Nitrogen vacancies: defect formation energy, outward shift of the neighbours and maximum shift of a host atom

The defect formation energy, outward shift of the neighbours and maximum shift of a host atom of 11 nitrogen vacancies were calculated with PBEsol in the unnamed code and are gathered in the table that follows.

| crystal | crystal structure | defect | defect formation energy (eV) | mean outward shift of neighbours (Å) | max. shift of a host atom (Å) |
|---|---|---|---|---|---|
| TaNb3VN5 | P3m1 | N vacancy (site 4 of 5), cell of 39 atoms | 4.7 | 0.01 | 0.022 |
| ZrTa2Nb3N6 | Cm | N vacancy (next to 3 Nb and 3 Ta), cell of 35 atoms | 2.9 | -0.01 | 0.041 |
| Sc5N4 | R-3m | N vacancy (site 1 of 2), cell of 35 atoms | 4.6 | 0.06 | 0.079 |
| Sc4InN3 | P6_3/mmc | N vacancy (site 2 of 2), cell of 47 atoms | 4.6 | 0.08 | 0.095 |
| Ta4SeS3N4 | I4mm | N vacancy, cell of 23 atoms | 1.3 | 0.05 | 0.104 |
| In6PN5 | P3m1 | N vacancy (site 4 of 5), cell of 35 atoms | 1.6 | -0.07 | 0.108 |
| Li2PNO2 | Cmc2_1 | N vacancy, cell of 47 atoms | 4.1 | -0.02 | 0.111 |
| ZrHf2N4 | Cmcm | N vacancy (next to 3 Hf and 2 Zr), cell of 41 atoms | 2.7 | 0.10 | 0.117 |
| Y3Sc4InN8 | Pmmm | N vacancy (next to 4 Sc and 2 Y), cell of 31 atoms | 3.4 | 0.08 | 0.119 |
| Al6PN5 | P3m1 | N vacancy (site 5 of 5), cell of 35 atoms | 5.8 | -0.03 | 0.134 |
| MgHf2IN3 | P4/mmm | N vacancy (6-fold site), cell of 27 atoms | 3.8 | 0.08 | 0.240 |

The largest maximum shift of a host atom in the set belongs to the N vacancy in MgHf2IN3 (0.240 Å), and the smallest belongs to the N vacancy in TaNb3VN5 (0.022 Å). No consistent pattern links the maximum shift of a host atom to the outward shift of the neighbours among these crystals. The energies listed are for neutral defects, with atoms exchanged against the pure elements.